The minimum direct gaps were calculated for 9 crystals that contain tellurium. The method is mBJ. The program is VASP. The structures come from an earlier relaxation with PBEsol. The calculations do not give the mean atomic mass. The formula does.

| crystal | mean atomic mass (u) | minimum direct gap (eV) |
|---|---|---|
| Ge4SnTe5 (Cm) | 104.72 | 0.3 |
| MgCu2GeTe4 (I-4) | 91.80 | 0.4 |
| BiSbTe3 (Cc) | 142.71 | 0.7 |
| PbTe (rock salt) | 167.40 | 1.1 |
| Zn2TeS (P3m1) | 72.60 | 1.6 |
| ZnCd4Te5 (R3m) | 115.30 | 1.8 |
| MgZnTe2 (P-4m2) | 86.22 | 2.7 |
| PbTe2O5 (P2_1/c) | 67.80 | 3.4 |
| Mg6TeSeS4 (P3) | 40.05 | 4.1 |

The minimum direct gap is largest for Mg6TeSeS4 (4.1 eV) and smallest for Ge4SnTe5 (0.3 eV). The mean atomic mass and the minimum direct gap tend to move in opposite directions. A higher mean atomic mass mostly goes with a smaller minimum direct gap.

The tendency does not hold for PbTe and Ge4SnTe5. The mean atomic mass of PbTe is higher (167.40 u, against 104.72 u for Ge4SnTe5). Its minimum direct gap is larger (1.1 eV, against 0.3 eV). The trend likewise fails for ZnCd4Te5 and MgCu2GeTe4. With 115.30 u, ZnCd4Te5 has a higher mean atomic mass than MgCu2GeTe4 at 91.80 u. But ZnCd4Te5 has a larger minimum direct gap: 1.8 eV against 0.4 eV.